Computed distance to the site's neighbours and substitution energy across point defects in crystals that contain indium

For 7 point defects in crystals that contain indium, the distance to the site's neighbours and substitution energy shown below come from calculations with N12, run in VASP.

```
crystal      crystal structure                      defect  mean distance to neighbours (Å)  substitution energy (eV)
TaInO4                    P2/c  Zn-doped, cell of 24 atoms                             2.13                       2.6
Ti2InN                P6_3/mmc   B-doped, cell of 32 atoms                             2.14                       1.8
InAgO2                    R-3m  Hg-doped, cell of 28 atoms                             2.34                       4.3
Al5InSb3As3               P3m1  Si-doped, cell of 48 atoms                             2.40                       1.1
CuInS2                   P-4m2  As-doped, cell of 32 atoms                             2.44                       1.4
ScInSe2                    R3m  Br-doped, cell of 28 atoms                             2.78                       0.0
InAs               zinc blende  Sr-doped, cell of 32 atoms                             2.92                       0.4
```

Looking at distance to the site's neighbours alone, Sr-doped InAs leads with 2.92 Å, and Zn-doped TaInO4 trails with 2.13 Å. Where the substitution energy is higher, the distance to the site's neighbours is mostly smaller. Hg-doped InAgO2 and Zn-doped TaInO4 go against this tendency. Hg-doped InAgO2 has the higher substitution energy (4.3 eV against 2.6 eV), yet its distance to the site's neighbours is larger than that of Zn-doped TaInO4: 2.34 Å compared with 2.13 Å.